## Computed bulk modulus and Debye temperature of selected crystals of space group P-43m

Calculations with LDA in CP2K provided the bulk modulus and Debye temperature of the 12 crystals of space group P-43m in the table.

```
crystal   bulk modulus (GPa)  elastic Debye temperature (K)
SnC7                  302.98                         1122.0
Ge3Sn5                 52.46                          257.1
Ga4AsP3                85.64                          415.1
GaAl3As4               74.25                          378.5
Ge5C3                 146.42                          596.3
Hg4Te3S                50.14                          127.8
B4SbAs3               132.18                          622.1
In4As3P                62.13                          253.8
Zn4SeS3                82.61                          342.8
Ga3InSb4               52.78                          242.9
Si5Ge3                 88.59                          501.8
In4Sb3P                51.13                          217.5
```

Of the crystals in the table, SnC7 has the highest bulk modulus (302.98 GPa) and Hg4Te3S the lowest bulk modulus (50.14 GPa). The bulk modulus tends to increase with the Debye temperature: crystals whose Debye temperature is higher mostly have a higher bulk modulus. Compared with In4As3P, Ge3Sn5 has a higher Debye temperature (257.1 K against 253.8 K) and nevertheless a lower bulk modulus (52.46 GPa against 62.13 GPa).